This entry collects the gap between filled and empty levels and maximum atomic spin moment of 14 point defects in crystals that contain chlorine. The values are results of HSE06@PBE calculations performed with GPAW. These calculations start from structures that had been relaxed with PBE.

| crystal | crystal structure | defect | gap between filled and empty levels (eV) | max. spin moment of an atom (μB) |
|---|---|---|---|---|
| CsK3Cl4 | Pm-3m | Cl vacancy (next to 6 K), cell of 31 atoms | 0.5 | 0.01 |
| CsTlICl | P4mm | 25% Se | 0.7 | 0.20 |
| KAuCl4 | P2_1/c | Zn-doped, cell of 24 atoms | 0.8 | 0.10 |
| Cs2SnCl6 | Fm-3m | Cl vacancy, cell of 35 atoms | 0.9 | 0.20 |
| NaBiCl2F2 | P4mm | Se-doped, cell of 24 atoms | 1.4 | 0.32 |
| KLaCl4 | R-3m | Cl vacancy (10-fold site), cell of 23 atoms | 1.4 | 0.10 |
| Li2BrCl | P4/mmm | Pb-doped, cell of 32 atoms | 1.5 | 0.21 |
| Cs2LiCl3 | Cmcm | Se-doped, cell of 24 atoms | 1.6 | 0.36 |
| Li4BrCl3 | Cmmm | S-doped, cell of 32 atoms | 1.7 | 0.38 |
| LiCl | wurtzite | Se-doped, cell of 36 atoms | 1.8 | 0.35 |
| Mg2ZnCl6 | – | S-doped, sheet, cell of 27 atoms | 1.9 | 0.40 |
| Li6ZnCl8 | Fm-3m | F interstitial, cell of 31 atoms | 1.9 | 0.25 |
| CsRbCl2O6 | R3m | Cl vacancy (site 2 of 2), cell of 29 atoms | 3.3 | 0.27 |
| BaMgCl2F2 | Cm | O-doped, cell of 24 atoms | 3.6 | 0.44 |

- At the upper end of the range in maximum atomic spin moment stands O-doped BaMgCl2F2, with 0.44 μB. At the lower end stands the Cl vacancy in CsK3Cl4, with 0.01 μB.
- Taken as a whole, the table shows a larger gap between filled and empty levels for crystals whose maximum atomic spin moment is larger.
- An exception is found in S-doped Li4BrCl3 and the Cl vacancy in CsRbCl2O6. The maximum atomic spin moment of S-doped Li4BrCl3 is larger (0.38 μB against 0.27 μB), but its gap between filled and empty levels, at 1.7 eV, is smaller than that of the Cl vacancy in CsRbCl2O6, at 3.3 eV.
- Averaged over the 3 crystals that contain potassium, the maximum atomic spin moment amounts to 0.07 μB. For the others, the average is 0.31 μB.